## Films with (110) faces that contain tellurium, calculated mean nearest-neighbour distance, band gap, ionisation energy and electron affinity

For 8 films with (110) faces that contain tellurium, mean nearest-neighbour distance, band gap, ionisation energy and electron affinity were calculated with LDA using VASP 6.6.1. The results are tabulated below.

| crystal | crystal structure | film | mean nearest-neighbour distance (Å) | band gap (eV) | ionisation energy (eV) | electron affinity (eV) |
|---|---|---|---|---|---|---|
| BaCdTe2(110) | – | 10 Å, Cd at the surface | 3.035 | 0.38 | 5.9 | 5.50 |
| BaPbTe2(110) | – | 10 Å, Pb at the surface | 3.180 | 0.70 | 5.5 | 4.80 |
| CsSc3Au2Te6(110) | C2/m | 4.0 Å | 2.783 | 0.76 | 5.2 | 4.40 |
| CaTe(110) | rock salt | 11.1 Å | 3.053 | 1.11 | 4.3 | 3.23 |
| ZnTe(110) | zinc blende | 6.4 Å | 2.561 | 1.33 | 5.3 | 4.02 |
| CdTe(110) | zinc blende | 9.1 Å | 2.741 | 1.39 | 5.4 | 4.02 |
| BaTe(110) | – | 10 Å, Ba at the surface | 3.334 | 1.41 | 4.2 | 2.81 |
| AgInTe2(110) | I-42d | 4.5 Å | 2.683 | 1.53 | 5.6 | 4.06 |

AgInTe2(110) has the largest band gap in the table, 1.53 eV. The smallest band gap, 0.38 eV, belongs to BaCdTe2(110). In most cases, the band gap decreases as the electron affinity increases. AgInTe2(110) departs from this. Its electron affinity is larger than that of CaTe(110) (4.06 eV against 3.23 eV), yet its band gap is larger (1.53 eV against 1.11 eV). Averaged over the 3 crystals that contain barium, the band gap is 0.83 eV. For the rest it is 1.22 eV.